**Table of tellurium-doped crystals with maximum gap near the Fermi level and substitution energy**

The table lists maximum gap near the Fermi level and substitution energy for 15 tellurium-doped crystals. We compute all values with r2SCAN+D3(BJ) in VASP 6.6.1.

| crystal | crystal structure | defect | max. gap near the Fermi level (eV) | substitution energy (eV) |
|---|---|---|---|---|
| HfS2 | CdI2 type | Te-doped, cell of 27 atoms | 1.143 | 1.568 |
| Al3Ga5Se4S4 | P3m1 | Te-doped, cell of 48 atoms | 1.172 | 1.346 |
| BiI | C2/m | Te-doped, cell of 24 atoms | 0.670 | 1.193 |
| GaS | R-3m | Te-doped, cell of 52 atoms | 1.995 | 1.123 |
| Ga3InS4 | P3m1 | Te-doped, cell of 32 atoms | 1.620 | 1.033 |
| GeS2 | P4_2/nmc | Te-doped, cell of 24 atoms | 0.663 | 1.015 |
| Hf2Se3S | Pm | Te-doped, cell of 24 atoms | 0.737 | 0.957 |
| Zr2Hf3Se10 | P-3m1 | Te-doped, cell of 45 atoms | 0.453 | 0.925 |
| Sn2SeS3 | P3m1 | Te-doped, cell of 36 atoms | 0.997 | 0.860 |
| HfSn2SeS5 | P3m1 | Te-doped, cell of 36 atoms | 0.468 | 0.849 |
| HfSnSe3S | P3m1 | Te-doped, cell of 24 atoms | 0.703 | 0.768 |
| InSbS | C2/m | Te-doped, cell of 36 atoms | 1.215 | 0.670 |
| SnSeS | P2/m | Te-doped, cell of 24 atoms | 0.866 | 0.622 |
| SnSe2 | CdI2 type | Te-doped, cell of 27 atoms | 0.794 | 0.563 |
| As2S3 | P2_1/c | Te-doped, cell of 40 atoms | 2.012 | 0.458 |

The maximum gap near the Fermi level is largest for Te-doped As2S3 (2.012 eV) and smallest for Te-doped Zr2Hf3Se10 (0.453 eV). We find no clear link between the substitution energy and the maximum gap near the Fermi level for these crystals. Te-doped Ga3InS4 matches Te-doped GeS2 closely in substitution energy (1.033 eV against 1.015 eV) but not in maximum gap near the Fermi level, where it has 1.620 eV against 0.663 eV. The energies listed are for neutral defects, where atoms move to or from the pure elements.